For 11 films with (010) faces that contain carbon, the work function and density of states near the Fermi level given below were computed with VASP at the PBE level. Prior to these calculations, all structures had been relaxed using PBEsol.

\begin{tabular}{lrrrr}
\hline
crystal & crystal structure & film & work function (eV) & DOS within 0.2 eV of the Fermi level (states/eV per atom) \\
\hline
Zr3CN2(010) & Immm & 4.6 Å & 2.399 & 0.48 \\
HfTi2CN2(010) & Imm2 & 6.5 Å & 2.987 & 0.35 \\
TiTaNbC3(010) & Imm2 & 4.4 Å & 3.444 & 0.44 \\
Ti2CN(010) & Pmmn & 8.5 Å & 3.458 & 0.22 \\
Sc3CoC4(010) & Immm & 6.4 Å & 4.051 & 0.67 \\
ZrTiC2(010) & Pmmn & 9.0 Å & 4.077 & 0.16 \\
Hf2TiC3(010) & Immm & 9.0 Å & 4.110 & 0.16 \\
W2C(010) & Pbcn & 12.1 Å & 4.353 & 0.54 \\
Si2Ge2SnC(010) & Imm2 & 7.7 Å & 4.904 & 0.40 \\
Si4GeC(010) & Imm2 & 5.4 Å & 5.077 & 0.45 \\
MoSi2C3(010) & Imm2 & 9.6 Å & 5.165 & 0.35 \\
\hline
\end{tabular}

The density of states near the Fermi level and the work function do not appear to be correlated in any systematic way for these crystals.